**Table of minimum direct gaps for crystals of three elements**

For 19 crystals of three elements, we worked out the minimum direct gaps. The method was r2SCAN, and the program was GPAW. The table shows the values. Before these calculations, the structures had been relaxed with a different method, PBE. The mean atomic mass follows from the formula alone. It is not a result of the calculations.

| crystal | structure | mean atomic mass (u) | minimum direct gap (eV) |
|---|---|---|---|
| Li2ZrO3 | C2/c | 26 | 4.5 |
| SnCO4 | C2 | 32 | 2.9 |
| NaIO4 | I4_1/a | 36 | 2.8 |
| KNbO3 | R3m | 36 | 3.8 |
| SrZrO3 | cubic perovskite | 45 | 4.2 |
| HfTiO4 | P-4m2 | 48 | 2.8 |
| LiBiO3 | R-3c | 53 | 0.9 |
| K2CuAs | Cmcm | 54 | 1.5 |
| TaSbO5 | Cmcm | 55 | 2.8 |
| PbTiO3 | R3m | 61 | 2.8 |
| NaBiS2 | R-3m | 74 | 1.9 |
| GaAlSb2 | P-4m2 | 85 | 0.8 |
| CsPbCl3 | cubic perovskite | 89 | 2.5 |
| NbFeSb | half-Heusler | 90 | 1.4 |
| ReTeS | F-43m | 115 | 0.8 |
| SnPb2Se4 | Ama2 | 121 | 1.7 |
| HgZnTe2 | P-4m2 | 130 | 0.4 |
| ZnPbTe2 | P6_3mc | 132 | 1.1 |
| CsRbAu2 | P4/mmm | 153 | 2.0 |

In the table, the minimum direct gap ranges from 0.4 eV for HgZnTe2 to 4.5 eV for Li2ZrO3. So Li2ZrO3 has the largest minimum direct gap and HgZnTe2 the smallest minimum direct gap. In most cases, a higher mean atomic mass goes with a smaller minimum direct gap. There may be exceptions. CsRbAu2 does not fit the trend when compared with GaAlSb2. It has the higher mean atomic mass of the two (153 u and 85 u). However, its minimum direct gap is larger (2.0 eV and 0.8 eV). The mean minimum direct gap is 0.8 eV for the 3 crystals that contain tellurium. It is 2.5 eV for the other crystals.